Crystals that contain germanium: mean nearest-neighbour distance and minimum direct gap

For 6 crystals that contain germanium, mean nearest-neighbour distance and minimum direct gap were calculated with PBE0 using the unnamed code. The results are given below. Unlike the other columns, the mean atomic mass does not come from the calculations but from the formula.

| crystal | structure | mean atomic mass (u) | mean nearest-neighbour distance (Å) | minimum direct gap (eV) |
|---|---|---|---|---|
| ZnGeSb2 | I-42d | 95 | 2.6454 | 1.10 |
| ZnGeAs2 | I-42d | 72 | 2.4463 | 1.62 |
| Cu2HgGeS4 | I-42m | 66 | 2.3011 | 1.86 |
| CdGeP2 | I-42d | 62 | 2.3921 | 2.34 |
| ZnGeP2 | I-42d | 50 | 2.3421 | 2.73 |
| CaGeO3 | R-3 | 32 | 1.9585 | 6.96 |

Of all entries, CaGeO3 shows the largest minimum direct gap (6.96 eV) and ZnGeSb2 the smallest (1.10 eV). For every pair of crystals in the table, the one with the larger value of minimum direct gap has the smaller value of mean atomic mass.